# Computed volume per atom and shear modulus of crystals that contain gallium

For 13 crystals that contain gallium I computed volume per atom and shear modulus at the PET-OMat-S level in UPET. The table gives the values.

```
crystal       structure  volume per atom (Å³)  shear modulus (GPa)
GaAlN2           P4/mmm                   9.1               161.17
VGaO3               R32                  10.4                73.45
Al4GaIn7N12        P3m1                  13.8                70.18
AlGa2In9N12        P31m                  14.9                60.96
Li2AlGaGe2        F-43m                  18.2                47.56
Ga5InSb2AsP3         Pm                  25.1                35.63
Ga7Sb4P3           Imm2                  25.9                33.43
AlGa2In2As4P         Cm                  25.3                33.07
EuGaNi2Si          I4mm                  16.6                32.29
GaAlSb2             R3m                  30.1                29.05
GaIn3Sb3As           Cm                  33.0                21.83
Ga4InBi5            R3m                  35.2                16.51
CaMgGaAgSe4         I-4                  28.4                10.64
```

Of all the crystals, GaAlN2 has the highest shear modulus, at 161.17 GPa, and CaMgGaAgSe4 has the lowest, at 10.64 GPa. The volume per atom and the shear modulus tend to move in opposite directions: a larger volume per atom usually comes with a lower shear modulus. This does not hold for Ga5InSb2AsP3 and EuGaNi2Si. Although Ga5InSb2AsP3 has the larger volume per atom (25.1 Å³ against 16.6 Å³), its shear modulus of 35.63 GPa is higher than that of EuGaNi2Si, 32.29 GPa. The mean shear modulus is 97.44 GPa for the 3 crystals that contain nitrogen and 33.35 GPa for those that do not.